# Computed Debye temperature, bulk modulus and Poisson's ratio of selected crystals of space group P-62m that contain iridium

Listed here are the Debye temperature, bulk modulus and Poisson's ratio of 6 crystals of space group P-62m that contain iridium, as obtained from PET-OMat-S calculations run in UPET.

| crystal | elastic Debye temperature (K) | bulk modulus (GPa) | Poisson's ratio |
|---|---|---|---|
| ThIrPb | 214 | 122 | 0.3202 |
| NiIrSi | 356 | 238 | 0.3569 |
| Ti3Ir3Si2Ge | 377 | 200 | 0.3210 |
| Sc3Al3Ga2Ir | 435 | 99 | 0.2216 |
| Co9RhIr2 | 439 | 198 | 0.2701 |
| Co9Rh2Ir | 455 | 189 | 0.2633 |

If one sorts the crystals by Poisson's ratio, the Debye temperature mostly moves the other way: a higher Poisson's ratio tends to come with a lower Debye temperature. Compare NiIrSi with ThIrPb. The Poisson's ratio of NiIrSi is higher (0.3569 against 0.3202), while its Debye temperature is higher (356 K against 214 K), contrary to the tendency.